The following table collects calculated longitudinal speed of sound, transverse speed of sound, formation energy and maximum zone-centre phonon frequency without LO shift for 9 crystals that contain lead. We obtain them with PBE in VASP.

```
crystal            longitudinal speed of sound (km/s)  transverse speed of sound (km/s)  formation energy (eV/atom)  max. phonon at Γ, no LO shift (cm⁻¹)
CdAg2Pb (Pmm2)                                  2.537                              0.88                        0.05                                121.14
Sn4PbSe5 (I4/mmm)                               3.677                              2.11                       -0.46                                138.41
Pb4TeSeS2 (P2/m)                                3.293                              1.88                       -0.50                                169.92
SnPb3Se2S2 (Pmmm)                               3.522                              2.01                       -0.50                                187.79
Ge2SnPb (P-4m2)                                 3.343                              1.88                        0.15                                199.24
ZnPbCl6 (R-3)                                   3.011                              1.75                       -0.75                                245.87
LiPbIO (C2/m)                                   2.224                              1.20                       -1.27                                568.72
Li2PbO2 (C2/c)                                  2.939                              1.41                       -1.46                                743.98
Li2MgPbP2O8 (P-3)                               5.811                              3.28                       -2.34                               1023.83
```

The transverse speed of sound ranges from 0.88 km/s for CdAg2Pb to 3.28 km/s for Li2MgPbP2O8. As a rule, the transverse speed of sound is higher where the longitudinal speed of sound is higher. CdAg2Pb runs against this tendency: its longitudinal speed of sound is higher than that of LiPbIO (2.537 km/s against 2.224 km/s), yet its transverse speed of sound is lower (0.88 km/s against 1.20 km/s).